We calculated the formation energy and volume per atom of 13 crystals of space group P4mm that contain lead with MACE-MPA-0, using MACE 0.3.16. The results are listed below. Keep in mind that such calculations do not show whether a crystal can be made. Some of the crystals listed exist only on paper.

```
crystal     formation energy (eV/atom)  volume per atom (Å³)
CaZrTiPbO6                      −2.902                 13.79
SrTi2PbO6                       −2.879                 12.74
HfPbO3                          −2.728                 14.58
ZrHfPb2O6                       −2.653                 14.88
HfTiPb2O6                       −2.596                 13.97
CaNb2PbO6                       −2.459                 13.58
HfSnPb2O6                       −2.130                 14.42
ZrSnPb2O6                       −2.058                 14.75
SnPbO3                          −1.525                 14.28
TiPbS3                          −0.879                 24.75
TiPbSe3                         −0.750                 28.82
Mn2AlGaPb2                       0.100                 20.02
Re3Pb                            1.064                 17.78
```

Compared pair by pair, the crystal whose formation energy is higher usually has the larger volume per atom too. The tendency does not hold for SnPbO3 and ZrHfPb2O6. Although SnPbO3 has a higher formation energy (−1.525 eV/atom against −2.653 eV/atom), its volume per atom of 14.28 Å³ is smaller than the 14.88 Å³ of ZrHfPb2O6.